**Calculated formation energies of crystals of three elements**

For 12 crystals of three elements, the table shows formation energies. These are results of PBEsol calculations run in GPAW 26.7.0. The column of mean atomic mass needs no calculation, only the formula.

| crystal | structure | mean atomic mass (u) | formation energy (eV/atom) |
|---|---|---|---|
| SrHgBr3 | R3c | 105.58 | −1.423 |
| Zn4SeS3 | P-43m | 54.58 | −0.782 |
| NaAgO2 | C2/m | 40.71 | −0.719 |
| BaFe2Se4 | P6_322 | 80.70 | −0.632 |
| Ca3La3Sn2 | Pmmm | 96.80 | −0.438 |
| AgGaS2 | Amm2 | 60.43 | −0.390 |
| InAgS2 | P6_3/mmc | 71.70 | −0.358 |
| Ge3Sn2S5 | C2/m | 61.56 | −0.350 |
| In2Pt8Te | P4/mmm | 174.35 | −0.312 |
| AlHg2Pd | Pm | 133.65 | −0.233 |
| CoNiSn2 | P-3m1 | 88.76 | −0.197 |
| CoSiGe | P-62m | 53.22 | 0.179 |

The lowest formation energy is that of SrHgBr3, −1.423 eV/atom. The highest is that of CoSiGe, 0.179 eV/atom. In this set, the mean atomic mass does not follow the formation energy in any clear way.